The workflow computed Fermi velocities for 8 crystals of two elements. It used revPBE as the method and Quantum ESPRESSO 7.5 as the program. The results are collected in the following table. Structure relaxation was done in a separate step with r2SCAN. The mean atomic mass is not a calculated result. It follows directly from the chemical formula.

| crystal | structure | mean atomic mass (u) | mean Fermi velocity (×10⁵ m/s) |
|---|---|---|---|
| Ba2N | R-3m | 96.22 | 2.858 |
| InS | wurtzite | 73.44 | 3.922 |
| NbAg | P4/nmm | 100.39 | 4.008 |
| InAg | P3m1 | 111.34 | 9.404 |
| InS | CsCl type | 73.44 | 10.777 |
| CuBi | rock salt | 136.26 | 11.740 |
| CuSn | R-3m | 91.13 | 11.929 |
| InCu | R-3m | 89.18 | 11.977 |

In this table, the Fermi velocity and the mean atomic mass show no clear relation. The Fermi velocity is almost equal for CuBi (11.740 ×10⁵ m/s) and CuSn (11.929 ×10⁵ m/s). The mean atomic mass, however, is 136.26 u for the first and 91.13 u for the second.